The table below gives the density of states near the Fermi level and maximum atomic spin moment of 9 crystals that contain manganese, calculated with PBEsol in GPAW. All crystal structures were relaxed beforehand with rev-vdW-DF2.

```json
[
  {"crystal": "MnWP2Br2 (P-6m2)", "DOS within 0.2 eV of the Fermi level (states/eV per atom)": 0.385, "max. spin moment of an atom (μB)": 4.23},
  {"crystal": "Mn2As3P2Cl3 (P31m)", "DOS within 0.2 eV of the Fermi level (states/eV per atom)": 0.170, "max. spin moment of an atom (μB)": 3.88},
  {"crystal": "MnZnO2 (P4mm)", "DOS within 0.2 eV of the Fermi level (states/eV per atom)": 0.243, "max. spin moment of an atom (μB)": 3.44},
  {"crystal": "Mn2AsBr (R3m)", "DOS within 0.2 eV of the Fermi level (states/eV per atom)": 0.493, "max. spin moment of an atom (μB)": 3.16},
  {"crystal": "MnPb2N2 (I4/mmm)", "DOS within 0.2 eV of the Fermi level (states/eV per atom)": 0.246, "max. spin moment of an atom (μB)": 3.06},
  {"crystal": "Mn2SbBr (R3m)", "DOS within 0.2 eV of the Fermi level (states/eV per atom)": 0.509, "max. spin moment of an atom (μB)": 3.01},
  {"crystal": "Mn2BiBr (R3m)", "DOS within 0.2 eV of the Fermi level (states/eV per atom)": 0.727, "max. spin moment of an atom (μB)": 2.96},
  {"crystal": "MnFeSe2 (P-4m2)", "DOS within 0.2 eV of the Fermi level (states/eV per atom)": 0.811, "max. spin moment of an atom (μB)": 1.88},
  {"crystal": "MnTeS (P-6m2)", "DOS within 0.2 eV of the Fermi level (states/eV per atom)": 0.646, "max. spin moment of an atom (μB)": 1.73}
]
```

Of the crystals listed, MnFeSe2 has the highest density of states near the Fermi level (0.811 states/eV per atom) and Mn2As3P2Cl3 the lowest density of states near the Fermi level (0.170 states/eV per atom). Crystals with a larger maximum atomic spin moment tend to have a lower density of states near the Fermi level.

The tendency does not hold for MnWP2Br2 and MnZnO2. Here the crystal with the larger maximum atomic spin moment, MnWP2Br2 (4.23 μB against 3.44 μB), has the higher density of states near the Fermi level (0.385 states/eV per atom against 0.243 states/eV per atom). The series Mn2AsBr 0.493 states/eV per atom, Mn2SbBr 0.509 states/eV per atom, Mn2BiBr 0.727 states/eV per atom, in which one element moves down its group, shows a density of states near the Fermi level that rises at every step.